## How crystals of space group C222 that contain germanium compare in volume per atom and Young's modulus

Calculations with PET-OMat-S in UPET 0.3.1 supply the volume per atom and Young's modulus of 15 crystals of space group C222 that contain germanium, which the following table sets side by side. The formula alone fixes the mean atomic mass, so this column is not a computed result.

```
crystal      volume per atom (Å³)  Young's modulus (GPa)  mean atomic mass (u)
AuPtGe8                      19.1                  66.90                  97.3
Zr2NbGe6                     17.7                 194.14                  79.0
Zr2TaGe6                     17.7                 198.23                  88.8
Zr3HfSi4Ge4                  17.4                 196.70                  71.3
Hf2TaSi2Ge4                  16.8                 212.02                  98.3
TaNb2Ge6                     16.5                 229.16                  89.2
Ta2NbGe6                     16.5                 229.35                  99.0
Ti2NbGe6                     16.3                 192.04                  69.4
ZrTi3Si4Ge4                  15.8                 207.11                  53.1
NbMo2Ge6                     15.8                 233.59                  80.1
TaW2Ge6                      15.8                 228.14                 109.4
TiNbSi3Ge                    14.9                 263.11                  49.6
TiTaSi3Ge                    14.9                 263.25                  64.3
TiVSi3Ge                     14.0                 268.72                  42.6
Si8GeSnC10                   11.2                 381.84                  26.8
```

The table shows an opposing tendency: a higher Young's modulus usually goes with a smaller volume per atom. With a Young's modulus of 229.35 GPa, Ta2NbGe6 outranks ZrTi3Si4Ge4 at 207.11 GPa. Its volume per atom, however, comes out larger: 16.5 Å³ for Ta2NbGe6 against 15.8 Å³ for ZrTi3Si4Ge4. Zr2TaGe6 and Ti2NbGe6 break the pattern too. Zr2TaGe6 has the higher Young's modulus, 198.23 GPa against 192.04 GPa, yet its volume per atom of 17.7 Å³ is larger than the 16.3 Å³ of Ti2NbGe6.